Unnamed-code calculations with PBEsol supplied the distance to the site's neighbours and change in volume per atom of the 15 point defects in crystals that contain arsenic tabulated below.

```
crystal      crystal structure                                                                 defect  mean distance to neighbours (Å)  change in volume (%)
GaAs               zinc blende                                                               12.5% Sb                             2.70                 6.064
Ba3AlAs3                  Cmce                                             Cs-doped, cell of 28 atoms                             3.51                 0.965
Ga2InAs3                    Cm  Si-doped, +0.8% biaxial strain in the (10-10) plane, cell of 24 atoms                             2.44                 0.445
Mg2AsI                    P3m1  Al-doped, −0.75% biaxial strain in the (0001) plane, cell of 36 atoms                             2.42                 0.252
Sr2As                   I4/mmm                                             Ge-doped, cell of 30 atoms                             3.31                 0.191
AlGa3AsN3                 P3m1                                                                5.56% C                             1.97                -0.063
In7As4P3                    R3                                             Ge-doped, cell of 28 atoms                             2.59                -0.138
Al3In2As5                 Imm2                                             Hg-doped, cell of 30 atoms                             2.60                -0.226
Ga3In2As5                  R3m                                                               6.67% Si                             2.49                -0.305
Al5GaAs6                  Pmm2                                              S-doped, cell of 48 atoms                             2.46                -0.465
NiAs                    Cmc2_1                                             Si-doped, cell of 36 atoms                             2.32                -0.665
TiAs                 NiAs type   Fe-doped, −0.8% biaxial strain in the (0001) plane, cell of 36 atoms                             2.49                -0.685
Al3In3Sb5As               Pmm2                                             Ge-doped, cell of 24 atoms                             2.63                -0.737
AlGa2SbAs2                P3m1                                                               12.5% Zn                             2.52                -0.828
AlIn6As7                    Cm                                             Ti-doped, cell of 28 atoms                             2.50                -1.022
```

In this set, the change in volume per atom does not follow the distance to the site's neighbours in any recognizable way.